What follows is a table of volume per atom and net spin moment per atom for 7 crystals of space group Fm-3m, computed with PBE in VASP.

| crystal | volume per atom (Å³) | net moment per atom (μB) |
|---|---|---|
| Hf6Co8Ni8P7 | 12.2 | 0.0 |
| Ti3Ni20B6 | 10.0 | 0.0 |
| Ti6Ni16Ge7 | 12.7 | 0.0 |
| Lu6Mn17Cr6 | 14.5 | 0.6 |
| Mn15Fe8B6 | 9.9 | 0.7 |
| Zr2Co21B6 | 10.2 | 0.7 |
| Mg6Mn16SiGe6 | 14.6 | 1.4 |

Mg6Mn16SiGe6 has the largest volume per atom here (14.6 Å³), and Mn15Fe8B6 the smallest (9.9 Å³). Comparing net spin moment per atom with volume per atom across the table, I don't see a clear pattern. Splitting the table, the 3 crystals that contain boron average 10.0 Å³ in volume per atom, and the others 13.5 Å³.